For 12 crystals with the rock-salt structure, the Fermi velocities were calculated with WC, using Elk, and are collected in the table below. These calculations use structures that had already been relaxed with PBEsol. The mean atomic mass is simply worked out from the formula, not obtained from the calculations.

| crystal | mean Fermi velocity (×10⁵ m/s) | mean atomic mass (u) |
|---|---|---|
| EuTe | 1.73 | 139.78 |
| CdSe | 4.40 | 95.69 |
| CuO | 4.76 | 39.77 |
| LaSb | 5.03 | 130.34 |
| LaBi | 5.14 | 173.94 |
| ZrC | 5.59 | 51.62 |
| ScC | 5.78 | 28.48 |
| NiS | 6.99 | 45.38 |
| LaO | 7.10 | 77.45 |
| InS | 7.90 | 73.44 |
| YO | 8.82 | 52.45 |
| PtTe | 11.34 | 161.34 |

No clear connection between the Fermi velocity and the mean atomic mass can be read from this table. The highest Fermi velocity belongs to PtTe, at 11.34 ×10⁵ m/s. The lowest Fermi velocity belongs to EuTe, at 1.73 ×10⁵ m/s.